The following table contains calculated band gap, volume per atom and density for 12 crystals that contain boron. The calculations used r2SCAN+D4 as implemented in VASP.

```
crystal     structure  band gap (eV)  volume per atom (Å³)  density (g/cm³)
BPO4              I-4          8.341                  10.4            2.823
LiBO2           I-42d          8.088                   7.1            2.918
MgB2H8         P4_2nm          5.789                   8.3            0.979
InB3N4          P-43m          3.876                   8.0            5.261
GaBN2           P-4m2          3.605                   8.4            5.376
B12AsP            R3m          2.776                   8.9            3.138
BAs       zinc blende          1.365                  13.6            5.249
AlB2AsP2        I-4m2          0.875                  14.9            3.434
BSb       zinc blende          0.854                  18.0            6.124
B2SbP           P-4m2          0.692                  14.5            4.993
B2SbP             R3m          0.501                  14.7            4.930
InB3Sb4         P-43m          0.000                  21.9            6.003
```

Of the crystals listed, BPO4 has the largest band gap (8.341 eV) and InB3Sb4 the smallest (0.000 eV). Where the band gap is larger, the volume per atom is mostly smaller. Contrary to this tendency, the volume per atom of BPO4 (10.4 Å³) is larger than that of InB3N4 (8.0 Å³), even though the band gap of BPO4 (8.341 eV) is larger than that of InB3N4 (3.876 eV).